Computed minimum direct gap, mean nearest-neighbour distance, surface energy and ionisation energy for films with (110) faces that contain phosphorus

For 14 films with (110) faces that contain phosphorus, the minimum direct gap, mean nearest-neighbour distance, surface energy and ionisation energy given below were calculated at the PBEsol level using the unnamed plane-wave code.

| crystal | crystal structure | film | minimum direct gap (eV) | mean nearest-neighbour distance (Å) | surface energy (J/m²) | ionisation energy (eV) |
|---|---|---|---|---|---|---|
| In2PN(110) | Pmc2_1 | 16.6 Å | 0.43 | 2.2316 | 0.7 | 5.197 |
| Ga2AsP(110) | I-42d | 5.9 Å | 0.51 | 2.3651 | 0.8 | 5.184 |
| BeSnP2(110) | I-42d | 9.5 Å | 0.70 | 2.2321 | 1.0 | 5.245 |
| AlGaInSb2P(110) | C222_1 | 17.2 Å | 0.77 | 2.5573 | 0.6 | 4.486 |
| Ba4P2O(110) | Cmce | 13.0 Å | 1.02 | 2.7743 | 0.6 | 2.440 |
| AlGaInP3(110) | C222_1 | 5.3 Å | 1.10 | 2.3636 | 0.9 | 4.545 |
| InP(110) | zinc blende | 10.4 Å | 1.11 | 2.5275 | 0.7 | 5.189 |
| CdSiP2(110) | I-42d | 18.0 Å | 1.17 | 2.3074 | 0.8 | 5.492 |
| AlP(110) | zinc blende | 17.4 Å | 1.46 | 2.3512 | 1.0 | 5.722 |
| GaP(110) | zinc blende | 15.4 Å | 1.61 | 2.3400 | 0.9 | 5.303 |
| GaAlP2(110) | I-42d | 3.9 Å | 2.11 | 2.2860 | 0.8 | 5.824 |
| Na2PS3(110) | C2/m | 5.6 Å | 3.16 | 2.2828 | 0.2 | 4.988 |
| GaPO4(110) | C222_1 | 5.0 Å | 4.48 | 1.5959 | 0.5 | 8.361 |
| YPO4(110) | I4_1/amd | 7.3 Å | 4.74 | 1.6708 | 0.9 | 7.372 |

As a rule, though not without exception, the crystals with a higher ionisation energy show a smaller mean nearest-neighbour distance. AlP(110) and In2PN(110) run against this tendency. The ionisation energy of AlP(110) is higher (5.722 eV against 5.197 eV), yet its mean nearest-neighbour distance is larger (2.3512 Å against 2.2316 Å). GaP(110) and Na2PS3(110) also do not follow the trend. The ionisation energy is higher for GaP(110) (5.303 eV) than for Na2PS3(110) (4.988 eV), while the mean nearest-neighbour distance of GaP(110) (2.3400 Å) is larger than that of Na2PS3(110) (2.2828 Å). Of all entries, the ionisation energy is highest for GaPO4(110), at 8.361 eV, and lowest for Ba4P2O(110), at 2.440 eV.